The following table gives mean nearest-neighbour distance and density for 10 crystals of space group Imm2. The values were obtained from LAK calculations performed with VASP. The mean atomic mass is not a calculated result but follows directly from the chemical formula.

| crystal | mean nearest-neighbour distance (Å) | density (g/cm³) | mean atomic mass (u) |
|---|---|---|---|
| Si4Ge3Sn3 | 2.52 | 4.37 | 69 |
| Si2GeSn2 | 2.55 | 4.45 | 73 |
| Ga3In2As5 | 2.53 | 5.14 | 81 |
| Zr2SiGeO8 | 1.86 | 5.22 | 34 |
| LaYAl2O6 | 2.00 | 5.83 | 38 |
| CoPtRuSi6 | 2.33 | 6.74 | 58 |
| TaNbP2 | 2.55 | 8.54 | 84 |
| TaNbAs2 | 2.64 | 9.74 | 106 |
| TaNbSb2 | 2.83 | 9.76 | 129 |
| TaNbN2 | 2.24 | 11.14 | 75 |

Among the crystals listed, TaNbSb2 has the largest mean nearest-neighbour distance (2.83 Å) and Zr2SiGeO8 the smallest (1.86 Å). Crystals with a larger mean nearest-neighbour distance tend to have a higher mean atomic mass as well. The tendency does not hold for Si4Ge3Sn3 compared with TaNbN2. Although the mean nearest-neighbour distance of Si4Ge3Sn3 is larger, 2.52 Å as opposed to 2.24 Å, its mean atomic mass of 69 u is lower than the 75 u of TaNbN2. Along TaNbN2 2.24 Å, TaNbP2 2.55 Å, TaNbAs2 2.64 Å, TaNbSb2 2.83 Å, the mean nearest-neighbour distance rises consistently as the varying element descends its group.